The table lists maximum atomic spin moment and band gap for 7 crystals that contain oxygen. All values were calculated with MGGAC in VASP. All structures had first been relaxed using PBEsol.

```
crystal       structure  max. spin moment of an atom (μB)  band gap (eV)
GdGa3O6              R3                               6.8           3.77
Ti3NbO8            Cmmm                               0.4           0.00
Pr2SO2            P-3m1                               1.9           0.51
Ba2ScRuO6         Fm-3m                               2.1           0.85
Ba2LaRuO6           R-3                               2.2           1.24
Ba2CeRuO6         Fm-3m                               1.5           0.00
CeCu2BiSe2O2       P4mm                               1.0           0.00
```

Crystals with a larger band gap mostly have a larger maximum atomic spin moment as well.